Densities of states near the Fermi level of crystals that contain magnesium

The table lists densities of states near the Fermi level for 6 crystals that contain magnesium, calculated with RPBE in GPAW. All geometries come from a prior relaxation with PBEsol. The mean atomic mass is not a calculated result. It follows from the formula.

| crystal | mean atomic mass (u) | DOS within 0.2 eV of the Fermi level (states/eV per atom) |
|---|---|---|
| MgSc2C2 (P-3m1) | 28 | 0.1 |
| MgZr2P3Cl (P4/mmm) | 48 | 0.3 |
| Mg6SnAs (Amm2) | 42 | 0.4 |
| MgZr2As3Cl (P4/mmm) | 67 | 0.3 |
| MgFeCuMo (P4mm) | 60 | 0.6 |
| MgSnH3 (Cmcm) | 29 | 0.2 |

Of all entries, MgFeCuMo reaches the highest density of states near the Fermi level (0.6 states/eV per atom), while MgSc2C2 has the lowest (0.1 states/eV per atom). A higher mean atomic mass tends to go with a higher density of states near the Fermi level in this set. The trend breaks for MgZr2As3Cl and Mg6SnAs. Although the mean atomic mass of MgZr2As3Cl is higher, at 67 u against 42 u, its density of states near the Fermi level of 0.3 states/eV per atom is lower than the 0.4 states/eV per atom of Mg6SnAs.